The table below lists the lattice parameter a, density and lattice parameter b of 7 crystals of space group Immm that contain gold, all calculated with EAM in LAMMPS.

\begin{tabular}{lrrr}
\hline
crystal & a (Å) & density (g/cm³) & b (Å) \\
\hline
Ni2Au & 2.7103 & 13.40 & 3.5743 \\
Au4Pt & 2.8819 & 19.67 & 3.9378 \\
AuPd2 & 2.7998 & 14.67 & 3.9527 \\
Au2Pd3 & 2.8097 & 15.17 & 3.9578 \\
Ag2Au3 & 2.8666 & 15.87 & 4.0762 \\
AgAu2 & 2.8514 & 16.55 & 4.0838 \\
AgAu4 & 2.8653 & 17.63 & 4.0937 \\
\hline
\end{tabular}

Au4Pt stands out with the highest density in the table (19.67 g/cm³), while the lowest density belongs to Ni2Au (13.40 g/cm³). A higher density and a larger lattice parameter a tend to go together in these crystals, even if not every crystal fits the pattern. One exception is worth pointing out: AgAu2 has a higher density than Ag2Au3 (16.55 g/cm³ against 15.87 g/cm³), but its lattice parameter a is smaller, 2.8514 Å compared with 2.8666 Å.